### Data set of minimum direct gaps for crystals of three elements

For 7 crystals of three elements, the table reports the minimum direct gaps. These are calculated values: GPAW 26.7.0 was used with HSE06@PBE throughout. The crystal structures had been relaxed with r2SCAN+D3(BJ) before these calculations were made. The mean atomic mass needs no calculation. It is given by the formula of each crystal.

```
crystal          minimum direct gap (eV)  mean atomic mass (u)
W2Se3S (Pmc2_1)                    1.733                106.11
Hf3Se2S4 (P-1)                     2.277                 91.29
Pt2SnS6 (C2/m)                     2.085                 77.91
MgSn5O6 (Pmm2)                     2.162                 59.49
HfSeS (R3m)                        1.877                 96.51
Mo2SeS3 (Cm)                       1.965                 61.18
W4Se3S5 (Pm)                       1.826                 94.38
```

The largest minimum direct gap in the table belongs to Hf3Se2S4, at 2.277 eV. The smallest belongs to W2Se3S, at 1.733 eV. As a general tendency, the mean atomic mass is lower where the minimum direct gap is larger. Compare Hf3Se2S4 with Mo2SeS3. Although Hf3Se2S4 has the larger minimum direct gap (2.277 eV, against 1.965 eV for Mo2SeS3), its mean atomic mass of 91.29 u is higher than the 61.18 u of Mo2SeS3.